## Computed gap between filled and empty levels and substitution energy of point defects in crystals that contain oxygen

Below are 10 point defects in crystals that contain oxygen. For each one, the table shows the gap between filled and empty levels and substitution energy that come out of our r2SCAN calculations in the unnamed code.

| crystal | crystal structure | defect | gap between filled and empty levels (eV) | substitution energy (eV) |
|---|---|---|---|---|
| LiTaO3 | R3c | Si-doped, cell of 40 atoms | 0.6 | 9.572 |
| Ta2O5 | C2/c | Ir-doped, cell of 28 atoms | 0.5 | 9.013 |
| ZrO2 | P2_1/c | Ca-doped, cell of 24 atoms | 0.7 | 6.883 |
| La2Ti2O7 | Cmc2_1 | Sc-doped, cell of 44 atoms | 0.0 | 2.162 |
| MgO2 | Pa-3 | Ba-doped, cell of 48 atoms | 4.0 | 1.852 |
| LaInCu2O4 | C2/m | Sn-doped, cell of 32 atoms | 0.0 | 1.169 |
| TaBiO4 | P-1 | Sb-doped, cell of 24 atoms | 3.3 | 0.368 |
| PbO2 | Pa-3 | In-doped, cell of 24 atoms | 0.0 | -0.321 |
| LuAsO4 | I4_1/amd | Mo-doped, cell of 48 atoms | 0.5 | -0.925 |
| YGaO3 | Pnma | Al-doped, cell of 40 atoms | 5.0 | -3.103 |

Si-doped LiTaO3 has the highest substitution energy in the table, 9.572 eV, and Al-doped YGaO3 has the lowest, -3.103 eV. Knowing the substitution energy of a crystal here tells us little about its gap between filled and empty levels.

All defects here carry no charge. Their energies refer to atoms exchanged with the pure elements.